# Point defects in crystals that contain antimony: calculated maximum shift of a host atom and outward shift of the neighbours

The following table summarises the maximum shift of a host atom and outward shift of the neighbours of 9 point defects in crystals that contain antimony, each calculated with PBEsol as implemented in VASP.

| crystal | crystal structure | defect | max. shift of a host atom (Å) | mean outward shift of neighbours (Å) |
|---|---|---|---|---|
| Al3In3Sb5As | Pm | In-on-Sb antisite (site 2 of 5), cell of 24 atoms | 0.118 | -0.02 |
| Sb2TeSe2 | – | Sb-on-Se antisite, sheet, cell of 35 atoms | 0.127 | -0.09 |
| Sb2S3 | – | Sb-on-S antisite (3-fold site), sheet, cell of 30 atoms | 0.142 | -0.03 |
| AlIn3Sb2P2 | R3m | In-on-P antisite (next to 3 Al and 1 In), cell of 32 atoms | 0.207 | 0.10 |
| SrAg4SbAs | R3m | As-on-Sb antisite, cell of 28 atoms | 0.252 | -0.16 |
| K3Sb | Fm-3m | K vacancy (next to 8 K), cell of 31 atoms | 0.268 | -0.27 |
| Ga6SbAs5 | R3 | Ga vacancy (site 3 of 4), cell of 23 atoms | 0.279 | -0.23 |
| AlIn2Sb3 | P3m1 | In vacancy (site 2 of 2), cell of 23 atoms | 0.458 | -0.43 |
| GaInSbN | R3m | N vacancy, cell of 27 atoms | 1.352 | -1.35 |

Of all entries, the In-on-P antisite in AlIn3Sb2P2 shows the largest outward shift of the neighbours, at 0.10 Å, while the N vacancy in GaInSbN shows the smallest outward shift of the neighbours, at -1.35 Å. Looking down the table, one sees that the outward shift of the neighbours mostly runs opposite to the maximum shift of a host atom: crystals with a larger maximum shift of a host atom usually have a smaller outward shift of the neighbours. A comparison of the In-on-P antisite in AlIn3Sb2P2 with the Sb-on-Se antisite in Sb2TeSe2 runs against this tendency: the In-on-P antisite in AlIn3Sb2P2 has a larger maximum shift of a host atom (0.207 Å against 0.127 Å), and yet its outward shift of the neighbours, 0.10 Å, is larger than the -0.09 Å of the Sb-on-Se antisite in Sb2TeSe2.